# A table of calculated maximum shift of a host atom, density of states near the Fermi level and outward shift of the neighbours for point defects in crystals that contain aluminium

For 11 point defects in crystals that contain aluminium, the maximum shift of a host atom, density of states near the Fermi level and outward shift of the neighbours were computed at the r2SCAN level with the unnamed code. The values are given in the table.

```
crystal      crystal structure                                                             defect  max. shift of a host atom (Å)  DOS within 0.4 eV of the Fermi level (states/eV per atom)  mean outward shift of neighbours (Å)
ScAl3               Cu3Au type                                       Sc vacancy, cell of 31 atoms                           0.07                                                      0.321                                 -0.07
Al2CuAg                   Pmmm                                       Al vacancy, cell of 31 atoms                           0.23                                                      0.269                                 -0.06
Mg2AlIn                   P2/m  Al-on-Mg antisite (next to 4 Al, 2 In and 6 Mg), cell of 32 atoms                           0.09                                                      0.371                                 -0.04
Al3Ru2                  I4/mmm               Al vacancy (next to 9 Al and 5 Ru), cell of 44 atoms                           0.24                                                      0.340                                 -0.04
AlNi                      R-3m                                Ni-on-Al antisite, cell of 32 atoms                           0.09                                                      0.524                                 -0.04
Hf2AlN                P6_3/mmc                                 N-on-Al antisite, cell of 32 atoms                           0.22                                                      0.352                                 -0.03
Al3Pt2                   P-3m1                         Al vacancy (6-fold site), cell of 44 atoms                           0.06                                                      0.207                                  0.00
CaAl2Ni3                P6/mmm                                       Ni vacancy, cell of 35 atoms                           0.16                                                      0.436                                  0.04
HfAl2                 P6_3/mmc                  Hf-on-Al antisite (site 1 of 2), cell of 36 atoms                           0.07                                                      0.437                                  0.04
Al3Cu                     C2/m                                Al-on-Cu antisite, cell of 48 atoms                           0.07                                                      0.318                                  0.04
Al6Co3NiRu2               Pmmm                  Al-on-Co antisite (site 1 of 2), cell of 24 atoms                           0.14                                                      0.291                                  0.13
```

The values gave no indication of a clear link between the maximum shift of a host atom and the outward shift of the neighbours.